# Calculated maximum gap near the Fermi level, maximum atomic spin moment and maximum shift of a host atom of point defects in crystals that contain magnesium

The table lists maximum gap near the Fermi level, maximum atomic spin moment and maximum shift of a host atom for 8 point defects in crystals that contain magnesium. All values were calculated with PBEsol in VASP.

| crystal | crystal structure | defect | max. gap near the Fermi level (eV) | max. spin moment of an atom (μB) | max. shift of a host atom (Å) |
|---|---|---|---|---|---|
| MgO | wurtzite | Mg vacancy, cell of 47 atoms | 3.16 | 0.3 | 0.3 |
| Mg3ZnO4 | R-3m | Zn vacancy, cell of 31 atoms | 3.59 | 0.2 | 0.1 |
| Mg5CdO6 | C2/m | Mg vacancy (site 1 of 3), cell of 23 atoms | 2.67 | 0.3 | 0.2 |
| Mg3ZnF8 | Immm | F vacancy (site 2 of 3), cell of 35 atoms | 3.30 | 0.3 | 0.5 |
| Mg6ZnO7 | C2/m | Mg vacancy (site 2 of 3), cell of 41 atoms | 3.76 | 0.2 | 0.2 |
| Mg4Zn3O7 | Cm | Zn vacancy (site 3 of 3), cell of 27 atoms | 2.86 | 0.2 | 0.2 |
| Mg4ZnO5 | R-3m | Zn vacancy, cell of 39 atoms | 3.67 | 0.2 | 0.1 |
| MgMnO3 | R-3 | Mn interstitial, cell of 41 atoms | 0.59 | 2.9 | 0.2 |

The maximum gap near the Fermi level is largest for the Mg vacancy in Mg6ZnO7 (3.76 eV) and smallest for the Mn interstitial in MgMnO3 (0.59 eV). Most pairs of crystals follow one pattern. The one with the larger maximum atomic spin moment has the smaller maximum gap near the Fermi level. Compare the F vacancy in Mg3ZnF8 and the Zn vacancy in Mg4Zn3O7. The maximum atomic spin moment is larger for the F vacancy in Mg3ZnF8 (0.3 μB) than for the Zn vacancy in Mg4Zn3O7 (0.2 μB). The maximum gap near the Fermi level is larger for the F vacancy in Mg3ZnF8 (3.30 eV) than for the Zn vacancy in Mg4Zn3O7 (2.86 eV). The 5 crystals that contain zinc have a mean maximum gap near the Fermi level of 3.44 eV. The rest average 2.14 eV.